Here we have 16 crystals that contain cadmium, and the table gives their minimum direct gaps as we calculate them with LDA in Quantum ESPRESSO. The structures we start from come out of an earlier relaxation with PBEsol, not with the method used here. The formula alone fixes the mean atomic mass, so that column needs no calculation.

| crystal | structure | mean atomic mass (u) | minimum direct gap (eV) |
|---|---|---|---|
| Cd5TeSe2S2 | I-4m2 | 91.2 | 0.3 |
| Mg3Cd3P4 | P-42m | 53.4 | 0.3 |
| ZnCdSe2 | R3m | 83.9 | 0.4 |
| CdTe | zinc blende | 120.0 | 0.5 |
| NaLaZn2Cd2P4 | Pm | 64.1 | 0.7 |
| Zn6CdHgS8 | P3m1 | 60.1 | 0.7 |
| TiCdCu2S4 | I-42m | 52.0 | 0.8 |
| ZnCd5SeS5 | P2 | 72.2 | 0.8 |
| CdS | P6_3mc | 72.2 | 0.8 |
| CdH2O2 | Cm | 29.3 | 1.6 |
| Na2CdSiS4 | I-42m | 39.3 | 2.2 |
| MgSc2Al2CdO8 | Pm | 29.2 | 3.1 |
| CdSe2O5 | C2/c | 43.8 | 3.2 |
| CdF2 | P6_222 | 50.1 | 3.5 |
| CdCO3 | R-3c | 34.5 | 3.6 |
| CaCdS2O8 | Amm2 | 28.7 | 4.0 |

If we compare any two crystals, the one with the larger minimum direct gap most often has the lower mean atomic mass. Compare CdF2 with CdH2O2. With 3.5 eV against 1.6 eV, CdF2 has the larger minimum direct gap, yet its mean atomic mass of 50.1 u comes out higher than the 29.3 u we find for CdH2O2. Averaging the minimum direct gap over the 5 crystals that contain oxygen gives 3.1 eV. Over the remaining crystals it gives 1.0 eV.